# A table of sheets that contain phosphorus with their band gap, layer spacing and mean nearest-neighbour distance

The table below lists the band gap, layer spacing and mean nearest-neighbour distance of 9 sheets that contain phosphorus, as calculated with PBE+D3(BJ) in GPAW.

<table>
<tr><th>crystal</th><th>form</th><th>band gap (eV)</th><th>layer spacing (Å)</th><th>mean nearest-neighbour distance (Å)</th></tr>
<tr><td>Ge2P2Te</td><td>parallel, P over Ge</td><td>0.00</td><td>10.47</td><td>2.429</td></tr>
<tr><td>As4P3I3</td><td>2 layers</td><td>0.00</td><td>7.72</td><td>2.557</td></tr>
<tr><td>ZrTiP2Cl2</td><td>2 layers</td><td>0.00</td><td>7.29</td><td>2.498</td></tr>
<tr><td>Zn2PI</td><td>2 layers</td><td>1.04</td><td>7.12</td><td>2.406</td></tr>
<tr><td>AsPTeSe2</td><td>2 layers</td><td>0.21</td><td>6.65</td><td>2.513</td></tr>
<tr><td>ZrPI</td><td>4 layers</td><td>0.00</td><td>6.30</td><td>2.695</td></tr>
<tr><td>PtPBr</td><td>3 layers</td><td>0.55</td><td>6.02</td><td>2.483</td></tr>
<tr><td>ZrHfP2Cl2</td><td>2 layers</td><td>1.20</td><td>5.99</td><td>2.563</td></tr>
<tr><td>P2Se3</td><td>2 layers</td><td>1.59</td><td>4.88</td><td>2.305</td></tr>
</table>

In most cases, the crystals whose band gap is larger are those whose layer spacing is smaller. The tendency does not hold in every case. Compare Zn2PI and ZrPI: the former has the larger band gap (1.04 eV against 0.00 eV), but its layer spacing is larger (7.12 Å against 6.30 Å).